Comparing density of states near the Fermi level, mean nearest-neighbour distance and formation energy in crystals of space group P3m1 that contain sulfur

Each row is one of 7 crystals of space group P3m1 that contain sulfur, with its density of states near the Fermi level, mean nearest-neighbour distance and formation energy as calculated with PBE+D3(BJ) in GPAW.

| crystal | DOS within 0.2 eV of the Fermi level (states/eV per atom) | mean nearest-neighbour distance (Å) | formation energy (eV/atom) |
|---|---|---|---|
| PtSnSe3S | 0.1 | 2.5864 | −0.4011 |
| VSbS4 | 0.5 | 2.4968 | −0.5120 |
| VMoTe2S2 | 0.3 | 2.4850 | −0.6306 |
| TaSbS4 | 0.5 | 2.5462 | −0.6484 |
| TiPtSe3S | 0.3 | 2.4946 | −0.7854 |
| TaMoTeS3 | 0.5 | 2.4986 | −0.8164 |
| HfTa2SeS5 | 0.4 | 2.5058 | −1.2593 |

There is no obvious connection in this table between the formation energy of a crystal and its mean nearest-neighbour distance.